Listed below are 12 crystals that contain magnesium with their elastic constant C11, minimum direct gap and shear modulus, as obtained from r2SCAN calculations in GPAW.

| crystal | structure | C11 (GPa) | minimum direct gap (eV) | shear modulus (GPa) |
|---|---|---|---|---|
| MgO | zinc blende | 154.41 | 4.3 | 50 |
| MgSe | rock salt | 126.20 | 3.5 | 47 |
| MgZn2S3 | P3m1 | 119.71 | 2.9 | 29 |
| MgSnPbTe3 | P3m1 | 75.32 | 0.8 | 24 |
| CsKMgSe2 | P-4m2 | 35.22 | 2.3 | 9 |
| Mg2AlCuTe4 | I-42m | 59.45 | 1.9 | 18 |
| Mg2ScCuS4 | I-42m | 79.81 | 2.4 | 19 |
| MgZnSe2 | P-6m2 | 91.25 | 0.5 | 19 |
| Mg3HgSe2S2 | P3m1 | 78.62 | 1.6 | 17 |
| Mg2AlAgSe4 | I-42m | 69.83 | 2.4 | 18 |
| MgSe | wurtzite | 74.88 | 3.4 | 17 |
| Mg2Sn | antifluorite | 89.29 | 2.0 | 37 |

A higher elastic constant C11 mostly goes with a higher shear modulus in this set. An exception is Mg3HgSe2S2: its elastic constant C11 is higher than that of Mg2AlCuTe4 (78.62 GPa against 59.45 GPa), but its shear modulus is lower (17 GPa against 18 GPa). Across the table, the shear modulus ranges from 9 GPa for CsKMgSe2 to 50 GPa for MgO.

Not all of the crystals listed are necessarily obtainable, and calculations of this kind cannot decide this. Some exist only on paper.